## Density of states near the Fermi level and mean nearest-neighbour distance for a set of films with (001) faces

The table below lists the calculated density of states near the Fermi level and mean nearest-neighbour distance of 12 films with (001) faces. All values were obtained with PBE in GPAW.

| crystal | crystal structure | film | DOS within 0.2 eV of the Fermi level (states/eV per atom) | mean nearest-neighbour distance (Å) |
|---|---|---|---|---|
| NiB(001) | Cmcm | 4.5 Å | 0.35 | 1.932 |
| WO2(001) | P4_2/mnm | 6.8 Å | 0.16 | 1.938 |
| Nb4N5(001) | I4/m | 8.6 Å | 0.39 | 2.063 |
| Hf2Nb3C5(001) | – | 11 Å, Hf at the surface | 0.31 | 2.209 |
| HfN(001) | rock salt | 11.4 Å | 0.31 | 2.231 |
| Ni2Ge(001) | Pnma | 10.9 Å | 0.54 | 2.393 |
| HfSi(001) | Pnma | 7.9 Å | 0.77 | 2.560 |
| NiCu2Sn(001) | Cmcm | 8.6 Å | 0.50 | 2.596 |
| GaAu(001) | Pnma | 9.7 Å | 0.37 | 2.657 |
| Ta2NbGe6(001) | C222 | 6.8 Å | 0.95 | 2.661 |
| BaPtGe(001) | P2_13 | 10.3 Å | 0.57 | 2.677 |
| K(001) | – | 8 Å, K at the surface | 0.91 | 4.591 |

The mean nearest-neighbour distance and the density of states near the Fermi level tend to rise together: a larger mean nearest-neighbour distance usually comes with a higher density of states near the Fermi level. Against this trend, GaAu(001) has a larger mean nearest-neighbour distance than Ni2Ge(001) (2.657 Å versus 2.393 Å), and still the density of states near the Fermi level of GaAu(001) is lower: 0.37 states/eV per atom against 0.54 states/eV per atom. The same kind of deviation is seen between HfN(001) and Nb4N5(001). The mean nearest-neighbour distance of HfN(001) is larger than that of Nb4N5(001) (2.231 Å and 2.063 Å), and yet the density of states near the Fermi level of HfN(001) is lower, at 0.31 states/eV per atom against 0.39 states/eV per atom. The largest mean nearest-neighbour distance in the table belongs to K(001), at 4.591 Å, and the smallest to NiB(001), at 1.932 Å. A similar mean nearest-neighbour distance does not imply a similar density of states near the Fermi level here. For Ta2NbGe6(001) the mean nearest-neighbour distance is 2.661 Å and the density of states near the Fermi level 0.95 states/eV per atom, for BaPtGe(001) the mean nearest-neighbour distance is 2.677 Å and the density of states near the Fermi level 0.57 states/eV per atom.